# Calculated density, formation energy and volume per atom for crystals of space group R3m

Here we compare density, formation energy and volume per atom for 10 crystals of space group R3m. The values come from calculations with AM05, run in SIESTA 5.4.2.

\begin{tabular}{lrrr}
\hline
crystal & density (g/cm³) & formation energy (eV/atom) & volume per atom (Å³) \\
\hline
Ti3VWC5 & 7.49 & -0.71 & 9.7 \\
LuYZn17 & 8.26 & -0.26 & 14.5 \\
Al2Ga3As2N3 & 4.91 & -0.35 & 15.4 \\
MnCdSeS & 5.94 & -0.39 & 19.5 \\
ZnSiBiP & 5.64 & 0.32 & 24.5 \\
Si4Ge7Sn3 & 4.67 & 0.08 & 24.8 \\
HgS & 7.42 & -0.28 & 26.0 \\
AuSbAsI & 7.93 & 0.10 & 27.3 \\
InTe3 & 6.82 & -0.03 & 30.3 \\
ZnCdTe2 & 5.65 & -0.30 & 31.8 \\
\hline
\end{tabular}

In this table, density and volume per atom show no clear relation. To find the density, divide the mean atomic mass by the volume per atom. Taking mass in u and volume in Å³, a factor of 1.6605 converts the result to g/cm³.